Calculated lattice parameter a and density for crystals of space group Cmme that contain iron

The table below lists the lattice parameter a and density of 6 crystals of space group Cmme that contain iron. All values were calculated with PET-OMat-S in UPET.

| crystal | a (Å) | density (g/cm³) |
|---|---|---|
| MnFeCo | 2.8128 | 8.235 |
| MnFe | 2.8167 | 8.156 |
| FeCo | 2.8360 | 8.382 |
| Fe2Co | 2.8375 | 8.293 |
| Fe2Ni | 2.9630 | 8.321 |
| FeMo | 3.1244 | 9.132 |

Among these crystals, the lattice parameter a is largest for FeMo (3.1244 Å) and smallest for MnFeCo (2.8128 Å). On the whole, the density tends to be higher where the lattice parameter a is larger.

MnFe and MnFeCo go against this tendency. MnFe has the larger lattice parameter a of the two (2.8167 Å against 2.8128 Å), but its density (8.156 g/cm³) is lower than that of MnFeCo (8.235 g/cm³). Taking only the 3 crystals that contain cobalt, the mean lattice parameter a comes out as 2.8288 Å, compared with 2.9680 Å for the remaining ones.